Calculated elastic constant C11, Young's modulus and lattice parameter c for crystals of space group I-42m that contain sulfur

The table gives calculated elastic constant C11, Young's modulus and lattice parameter c for 10 crystals of space group I-42m that contain sulfur. The calculations were done in UPET at the PET-OMat-S level.

| crystal | C11 (GPa) | Young's modulus (GPa) | c (Å) |
|---|---|---|---|
| MgCu2SiS4 | 105 | 79 | 10.32 |
| Zn2InCuS4 | 91 | 78 | 11.04 |
| Li2Cu2WS4 | 73 | 60 | 10.20 |
| Li2Cu2MoS4 | 76 | 60 | 10.30 |
| Mg2InCuS4 | 77 | 60 | 11.21 |
| TiCdCu2S4 | 90 | 53 | 10.72 |
| AlCd2AgS4 | 72 | 49 | 11.15 |
| Li2Cu2SnS4 | 71 | 49 | 10.45 |
| GaAgHg2S4 | 68 | 48 | 11.33 |
| LiAg2PS4 | 55 | 39 | 10.88 |

The elastic constant C11 ranges from 55 GPa for LiAg2PS4 up to 105 GPa for MgCu2SiS4. Crystals with a higher Young's modulus mostly also have a higher elastic constant C11. One case that goes against this is Li2Cu2WS4 compared with TiCdCu2S4. With a Young's modulus of 60 GPa against 53 GPa, Li2Cu2WS4 has the higher Young's modulus, but its elastic constant C11 of 73 GPa is lower than the 90 GPa of TiCdCu2S4. We split the table into the 7 crystals that contain copper and the others. The mean elastic constant C11 is 83 GPa for the first group and 65 GPa for the second.